The table lists the density of states near the Fermi level and substitution energy of 9 copper-doped crystals, calculated with r2SCAN in the unnamed code.

| crystal | crystal structure | defect | DOS within 0.4 eV of the Fermi level (states/eV per atom) | substitution energy (eV) |
|---|---|---|---|---|
| TiCo2 | cubic Laves | Cu-doped, cell of 24 atoms | 1.3 | 0.35 |
| NiTe | NiAs type | Cu-doped, +0.5% biaxial strain in the (0001) plane, cell of 32 atoms | 0.6 | 0.34 |
| Ni3S4 | Fd-3m | Cu-doped, cell of 28 atoms | 0.6 | 0.44 |
| In2CoAu2 | P3m1 | Cu-doped, cell of 30 atoms | 0.5 | 0.36 |
| TaBe2 | cubic Laves | Cu-doped, cell of 24 atoms | 0.5 | 0.56 |
| MoN | P6_3mc | Cu-doped, cell of 32 atoms | 0.4 | 2.30 |
| Al3Ni2 | P-3m1 | Cu-doped, cell of 45 atoms | 0.2 | 0.79 |
| Zn2CdSb2P4 | P-42m | Cu-doped, cell of 36 atoms | 0.2 | 0.67 |
| CdO | rock salt | Cu-doped, cell of 32 atoms | 0.1 | 1.79 |

Across the table, a higher density of states near the Fermi level generally occurs with a lower substitution energy. The trend does not hold for Cu-doped MoN and Cu-doped Al3Ni2, among others: Cu-doped MoN has the higher density of states near the Fermi level of the two (0.4 states/eV per atom against 0.2 states/eV per atom) but a higher substitution energy (2.30 eV against 0.79 eV). Of all entries, Cu-doped MoN has the highest substitution energy, at 2.30 eV, and Cu-doped NiTe the lowest substitution energy, at 0.34 eV.

Each defect is neutral, and its energy assumes that atoms are exchanged with the pure elements.